**Distance to the site's neighbours and density of states near the Fermi level of point defects in crystals that contain tungsten**

The table that follows gathers 14 point defects in crystals that contain tungsten together with their distance to the site's neighbours and density of states near the Fermi level. The values are not measured but calculated, with PBE as implemented in VASP.

| crystal | crystal structure | defect | mean distance to neighbours (Å) | DOS within 0.4 eV of the Fermi level (states/eV per atom) |
|---|---|---|---|---|
| Ta2W2Mo | I4mm | 25% Nb, +3% biaxial strain in the (001) plane | 3.0200 | 0.60 |
| NbW4 | R-3m | 25% Ta | 2.7859 | 0.42 |
| WGe2 | I4/mmm | Mo-doped, cell of 27 atoms | 2.7357 | 0.28 |
| ZrHfW4 | F-43m | Nb-doped, cell of 24 atoms | 2.7239 | 0.52 |
| NbWSi4 | C2/m | 4.17% Ga | 2.6903 | 0.28 |
| W3MoSi5Ge3 | Cm | 11.1% Zn | 2.6759 | 0.23 |
| Ni3W4 | Fmm2 | 25% Mn | 2.6542 | 0.92 |
| WSi2 | I4/mmm | 20% Ti | 2.6243 | 0.27 |
| W4MoN5 | Amm2 | 20% S | 2.6222 | 0.50 |
| TaCo6W | P-6m2 | 8.33% Ni | 2.5541 | 0.84 |
| TaWMo2P4 | Pmm2 | 12.5% As, −0.8% biaxial strain in the (001) plane | 2.5159 | 0.39 |
| TaWN2 | P-6m2 | 5.56% O | 2.3094 | 0.40 |
| WSiC2 | P3m1 | Al-doped, cell of 32 atoms | 2.0124 | 0.36 |
| WSi3C4 | P3m1 | 5.56% Al | 2.0024 | 0.25 |

Between distance to the site's neighbours and density of states near the Fermi level the table shows no evident connection. Although the distance to the site's neighbours of Ni3W4 with 25% Mn (2.6542 Å) is close to that of W4MoN5 with 20% S (2.6222 Å), their densities of states near the Fermi level differ markedly, at 0.92 states/eV per atom and 0.50 states/eV per atom. No crystal in the table exceeds Ni3W4 with 25% Mn in density of states near the Fermi level (0.92 states/eV per atom), and none falls below W3MoSi5Ge3 with 11.1% Zn (0.23 states/eV per atom). I have separated the 5 crystals that contain silicon from the rest. Their mean density of states near the Fermi level is 0.28 states/eV per atom, against 0.54 states/eV per atom for the others.